Maximum gap near the Fermi level and distance to the site's neighbours in a set of point defects in crystals that contain silicon

What follows is a table of maximum gap near the Fermi level and distance to the site's neighbours for 16 point defects in crystals that contain silicon, computed with HSE06 in the unnamed code.

```
crystal      crystal structure                      defect  max. gap near the Fermi level (eV)  mean distance to neighbours (Å)
Bi2SiO5                 Cmc2_1  Ga-doped, cell of 32 atoms                                 2.8                           1.8343
CdSiP2                   I-42d  Ge-doped, cell of 40 atoms                                 0.9                           2.5979
CdCuAgSiSe4                I-4  Zn-doped, cell of 32 atoms                                 1.4                           2.5558
MgGa2SiN4                I-42m  In-doped, cell of 40 atoms                                 4.0                           2.1096
Ni2SiO4                 spinel  Cu-doped, cell of 28 atoms                                 2.8                           2.0812
Si2N2O                  Cmc2_1  Sn-doped, cell of 40 atoms                                 5.6                           1.9647
SiC                        R3m                    14.3% Sn                                 1.5                           2.0742
Ag2SiTe3                Cmc2_1  Hg-doped, cell of 36 atoms                                 0.8                           2.8806
ZnCu2SiS4               Pmn2_1  Ge-doped, cell of 32 atoms                                 2.4                           2.2315
ZnAg2SiTe4                 I-4                    12.5% Sb                                 0.4                           2.8507
MgCu2SiSe4              Pmn2_1  Ge-doped, cell of 32 atoms                                 1.9                           2.3750
Si3N4                   P6_3/m                    8.33% Nb                                 2.2                           1.9589
ZrSiO4                  I4_1/a  Sb-doped, cell of 48 atoms                                 3.1                           1.9548
Cu2SiS3                     Cc                       25% V                                 0.9                           2.2456
SiO2                     I-42d  Bi-doped, cell of 48 atoms                                 4.1                           2.0789
Y2Si2O7                 P2_1/m  Se-doped, cell of 44 atoms                                 5.9                           2.1698
```

Hg-doped Ag2SiTe3 has the largest distance to the site's neighbours here (2.8806 Å), and Ga-doped Bi2SiO5 the smallest (1.8343 Å). Crystals with a larger distance to the site's neighbours mostly have a smaller maximum gap near the Fermi level, though not in every case. Against the tendency, Se-doped Y2Si2O7 and Si3N4 with 8.33% Nb stand the other way round in maximum gap near the Fermi level: Se-doped Y2Si2O7 has the larger distance to the site's neighbours (2.1698 Å vs. 1.9589 Å), but a maximum gap near the Fermi level of 5.9 eV, which is larger than 2.2 eV. Sn-doped Si2N2O and Sb-doped ZrSiO4 have nearly the same distance to the site's neighbours (1.9647 Å and 1.9548 Å), yet their maximum gap near the Fermi level differs clearly, 5.6 eV against 3.1 eV. Mean distance to the site's neighbours: 2.7624 Å for the 3 crystals that contain silver, 2.1290 Å for all the others.